# Results for films with (11-20) faces that contain germanium: ionisation energy, electron affinity and minimum direct gap

Calculations with HSE06, run in VASP 6.6.1, provide the ionisation energy, electron affinity and minimum direct gap of the 15 films with (11-20) faces that contain germanium below. A separate method, PBEsol, supplies the relaxed crystal structures used here.

\begin{tabular}{lrrrrr}
\hline
crystal & crystal structure & film & ionisation energy (eV) & electron affinity (eV) & minimum direct gap (eV) \\
\hline
Ge2Pb3Te5(11-20) & – & 11 Å, Ge at the surface & 4.794 & 4.43 & 0.368 \\
GeTe(11-20) & R3m & 10.4 Å & 4.871 & 4.10 & 0.961 \\
Ge2TeSe(11-20) & R3m & 10.1 Å & 5.034 & 4.09 & 1.038 \\
GeSn2Te2S(11-20) & P3m1 & 6.3 Å & 4.693 & 4.02 & 0.832 \\
Ge2SnTe2Se(11-20) & P3m1 & 8.3 Å & 4.928 & 3.94 & 1.052 \\
GeS(11-20) & R3m & 22.6 Å & 4.838 & 3.93 & 0.988 \\
MgGeN2(11-20) & P3m1 & 8.0 Å & 5.707 & 3.74 & 1.970 \\
Ge2SnS3(11-20) & P3m1 & 7.7 Å & 5.071 & 3.67 & 1.454 \\
GeSn4Te5(11-20) & R-3m & 4.4 Å & 4.631 & 3.64 & 1.000 \\
GeSnTeS(11-20) & R3m & 4.2 Å & 5.222 & 3.63 & 1.841 \\
Ge(11-20) & P6\_3/mmc & 12.0 Å, H-capped & 4.737 & 3.26 & 1.640 \\
SiGe3(11-20) & P3m1 & 11.9 Å, H-capped & 4.791 & 3.25 & 1.796 \\
Mg4SiGe(11-20) & R-3m & 9.0 Å & 4.032 & 3.09 & 0.943 \\
Si3Ge2Sn(11-20) & P3m1 & 4.0 Å, H-capped & 5.452 & 2.69 & 2.758 \\
SiGe(11-20) & P3m1 & 3.9 Å, H-capped & 5.459 & 2.58 & 2.883 \\
\hline
\end{tabular}

MgGeN2(11-20) shows the highest ionisation energy in the table, at 5.707 eV, while Mg4SiGe(11-20) shows the lowest ionisation energy, at 4.032 eV. The ionisation energy and the minimum direct gap mostly rise together: a higher ionisation energy usually comes with a larger minimum direct gap. Ge2Pb3Te5(11-20) runs against this trend. Its ionisation energy is higher than that of GeSn4Te5(11-20) (4.794 eV against 4.631 eV), yet its minimum direct gap is smaller (0.368 eV against 1.000 eV). With ionisation energies of 4.794 eV and 4.737 eV, Ge2Pb3Te5(11-20) and Ge(11-20) are close in ionisation energy. Their minimum direct gaps, 0.368 eV and 1.640 eV, are not.